Crystals that contain silicon: effective electron masses

The table covers 10 crystals that contain silicon. Their effective electron masses were obtained from calculations with SCAN in VASP. Structure relaxation was done separately, with PBEsol, before these calculations. No calculation is involved in the mean atomic mass. It is fixed by the formula.

<table>
<tr><th>crystal</th><th>structure</th><th>mean atomic mass (u)</th><th>electron mass (mₑ)</th></tr>
<tr><td>Mg2SiSnN4</td><td>Ama2</td><td>31.43</td><td>0.22</td></tr>
<tr><td>SiSn3O8</td><td>Pmm2</td><td>42.68</td><td>0.24</td></tr>
<tr><td>Si2PbN4</td><td>Cc</td><td>45.63</td><td>0.25</td></tr>
<tr><td>Si4Ge</td><td>R3m</td><td>36.99</td><td>0.27</td></tr>
<tr><td>Si5GeC6</td><td>P3m1</td><td>23.76</td><td>0.44</td></tr>
<tr><td>SnSiO4</td><td>F-43m</td><td>35.13</td><td>0.50</td></tr>
<tr><td>ZrSiC2</td><td>R3m</td><td>35.83</td><td>0.50</td></tr>
<tr><td>Si2GeO6</td><td>C222</td><td>24.98</td><td>0.54</td></tr>
<tr><td>SiCO4</td><td>P2_1</td><td>17.35</td><td>0.57</td></tr>
<tr><td>Si3CO8</td><td>C2/m</td><td>18.69</td><td>0.73</td></tr>
</table>

Si3CO8 marks the upper end of the effective electron mass range with 0.73 mₑ, and Mg2SiSnN4 the lower end with 0.22 mₑ. Effective electron mass and mean atomic mass mostly move in opposite directions in this set. Si4Ge and Mg2SiSnN4 do not follow this: Si4Ge has the larger effective electron mass (0.27 mₑ against 0.22 mₑ), but its mean atomic mass is higher (36.99 u against 31.43 u). The mean effective electron mass is 0.56 mₑ for the 4 crystals that contain carbon and 0.34 mₑ for all others.